Here are the calculated shear modulus, elastic constant C33, elastic constant C13 and elastic constant C44 of 8 crystals of four elements. Method: CHGNet 0.3.0+D3(BJ), run in the chgnet package.

| crystal | structure | shear modulus (GPa) | C33 (GPa) | C13 (GPa) | C44 (GPa) |
|---|---|---|---|---|---|
| MgZnSeS | P3m1 | 10 | 84.77 | 44.15 | 7 |
| KMnTlF4 | I4mm | 13 | 71.45 | 25.63 | 6 |
| CsKMnF4 | I4mm | 14 | 60.82 | 22.30 | 8 |
| ZnCdSeS | P3m1 | 14 | 105.49 | 48.27 | 9 |
| RbKMnF4 | I4mm | 16 | 70.93 | 24.46 | 9 |
| Li2TaSbO6 | R3 | 16 | 85.04 | 20.62 | 4 |
| Li2TaAsO6 | R3 | 36 | 102.90 | 29.32 | 19 |
| Sc3In3WO12 | R3 | 51 | 222.35 | 103.39 | 62 |

Sc3In3WO12 has the highest shear modulus, at 51 GPa. MgZnSeS has the lowest shear modulus, at 10 GPa. Crystals with a higher elastic constant C44 mostly have a higher shear modulus as well. MgZnSeS is an exception. Its elastic constant C44 is higher than that of Li2TaSbO6 (7 GPa against 4 GPa), but its shear modulus is lower (10 GPa against 16 GPa). Of the crystals, 3 contain oxygen. Their mean shear modulus is 34 GPa, against 13 GPa for the others.